# Linear thermal expansion coefficient at 300 K and Young's modulus for a set of crystals of space group Pm-3m

Listed: linear thermal expansion coefficient at 300 K and Young's modulus of 13 crystals of space group Pm-3m, computed with PBEsol in VASP.

\begin{tabular}{lrr}
\hline
crystal & linear thermal expansion at 300 K (×10⁻⁶/K) & Young's modulus (GPa) \\
\hline
La4P3Te & 10.01 & 108.1 \\
KNa3F4 & 39.55 & 63.6 \\
La3AlN & 7.19 & 112.5 \\
LaRh3B & 8.14 & 191.2 \\
Sc3TiN4 & 8.08 & 431.4 \\
Ca3MgS4 & 19.81 & 106.2 \\
La4Te3S & 13.91 & 72.9 \\
Zr4PN3 & 10.19 & 326.8 \\
SrCa3F8 & 18.79 & 101.6 \\
MgZn3O4 & 12.86 & 214.7 \\
K8Se3S & 27.48 & 23.2 \\
La4Sb3As & 10.72 & 83.8 \\
La3YSe4 & 11.57 & 89.9 \\
\hline
\end{tabular}

At 431.4 GPa, the Young's modulus of Sc3TiN4 is the highest in the table. The lowest is that of K8Se3S, at 23.2 GPa. A larger linear thermal expansion coefficient at 300 K mostly goes with a lower Young's modulus here. Compare Ca3MgS4 (linear thermal expansion coefficient at 300 K 19.81 ×10⁻⁶/K, Young's modulus 106.2 GPa) with La4Sb3As (linear thermal expansion coefficient at 300 K 10.72 ×10⁻⁶/K, Young's modulus 83.8 GPa). Ca3MgS4 has the larger linear thermal expansion coefficient at 300 K, yet the higher Young's modulus.